Listed below are 6 crystals of space group I4/mmm that contain fluorine together with their density, lattice parameter a and band gap. Each value comes from a calculation with r2SCAN+D3(BJ) in VASP.

| crystal | density (g/cm³) | a (Å) | band gap (eV) |
|---|---|---|---|
| SnF4 | 5.1 | 4.072 | 4.066 |
| AuF | 11.6 | 3.415 | 0.000 |
| PbF4 | 6.6 | 4.289 | 2.568 |
| LiF | 2.3 | 2.705 | 8.222 |
| AgF | 7.0 | 3.346 | 0.000 |
| CuF | 6.0 | 3.006 | 0.000 |

In most cases, a larger band gap goes together with a lower density. Compare PbF4 and CuF: the band gap is larger for PbF4 (2.568 eV as opposed to 0.000 eV), yet the density of PbF4 is higher, at 6.6 g/cm³ against 6.0 g/cm³.